## Calculated formation energy and volume per atom for crystals of space group R3m

Here are 9 crystals of space group R3m with their formation energy and volume per atom. The values come from PET-OMat-S+D3(BJ) calculations run in UPET. The mean atomic mass column isn't a calculated result. It follows directly from the formula.

```
crystal    formation energy (eV/atom)  mean atomic mass (u)  volume per atom (Å³)
InBiSe3                        −0.453                 112.1                  26.6
GaSbTeSe2                      −0.260                  95.4                  25.2
MoSe2                          −0.683                  84.6                  19.7
In4AsP3                        −0.176                  78.4                  26.3
MoSeS                          −0.845                  69.0                  18.5
NiBrCl                         −0.751                  58.0                  21.0
Ti2GaNi2P                      −0.717                  52.3                  14.0
Mg2AsBr                        −0.758                  50.9                  27.9
ZnS                            −0.874                  48.7                  19.5
```

On the whole, formation energy goes up with mean atomic mass: where the mean atomic mass is higher, the formation energy tends to be higher too. Compare InBiSe3 and In4AsP3: InBiSe3 has a mean atomic mass of 112.1 u and In4AsP3 one of 78.4 u, so InBiSe3 has the higher mean atomic mass. Its formation energy is lower, though: −0.453 eV/atom for InBiSe3, −0.176 eV/atom for In4AsP3. The same thing happens with MoSeS and Ti2GaNi2P. With 69.0 u, MoSeS has the higher mean atomic mass (against 52.3 u for Ti2GaNi2P), but its formation energy is lower: −0.845 eV/atom against −0.717 eV/atom. The formation energy runs from −0.874 eV/atom for ZnS up to −0.176 eV/atom for In4AsP3.